## Calculated volume per atom and static permittivity for crystals that contain cadmium

Here we collect 9 crystals that contain cadmium. For each, the volume per atom and static permittivity were calculated with r2SCAN, using the unnamed plane-wave code.

| crystal | structure | volume per atom (Å³) | static relative permittivity |
|---|---|---|---|
| AlCdNO | Pmc2_1 | 12.7 | 9.7 |
| MgZnCdO3 | Cm | 13.2 | 8.4 |
| Ca2CdO3 | P-3m1 | 13.5 | 14.8 |
| BeCd3S4 | I-42m | 22.1 | 9.1 |
| CdSiAsP | I2_12_12_1 | 22.5 | 12.9 |
| MgCdSi2As4 | I-4 | 23.7 | 12.2 |
| MgCdSeS | Cm | 25.7 | 7.8 |
| Cd4SeS3 | P-43m | 26.2 | 9.4 |
| Cd3Cl4F2 | I4/mmm | 27.3 | 10.2 |

The volume per atom does not follow the static permittivity in any clear way across this table.